# Table of volume per atom, bulk modulus and shear modulus for crystals of space group I-4 that contain lead

Calculations with MACE-MPA-0 in MACE gave the volume per atom, bulk modulus and shear modulus of 10 crystals of space group I-4 that contain lead. The table shows the results. Unlike the other columns, the mean atomic mass is not computed. It is fixed by the formula.

\begin{tabular}{lrrrr}
\hline
crystal & volume per atom (Å³) & bulk modulus (GPa) & shear modulus (GPa) & mean atomic mass (u) \\
\hline
AgPbBO4 & 14.6 & 70.0 & 13.9 & 56 \\
BeAg2PbSe4 & 25.7 & 48.5 & 11.9 & 93 \\
BeCdSnPbAs4 & 26.4 & 54.8 & 19.8 & 93 \\
CaCu2PbSe4 & 27.6 & 41.6 & 4.5 & 86 \\
Ca2MgGe2Pb & 28.4 & 37.4 & 12.3 & 76 \\
MgHgPb2As4 & 30.4 & 43.6 & 9.2 & 117 \\
La8Sn5Pb & 33.7 & 36.8 & 23.3 & 137 \\
La8SnPb5 & 34.4 & 34.1 & 22.0 & 162 \\
MgZnPb2Sb4 & 34.9 & 40.6 & 8.9 & 124 \\
AlAgPbTe4 & 35.6 & 20.4 & 6.7 & 122 \\
\hline
\end{tabular}

In this table, the bulk modulus of AgPbBO4 is the highest, at 70.0 GPa. That of AlAgPbTe4 is the lowest, at 20.4 GPa. Crystals with a higher bulk modulus mostly have a smaller volume per atom. An exception is MgZnPb2Sb4. Its bulk modulus of 40.6 GPa is higher than the 36.8 GPa of La8Sn5Pb. Its volume per atom of 34.9 Å³ is larger than the 33.7 Å³ of La8Sn5Pb.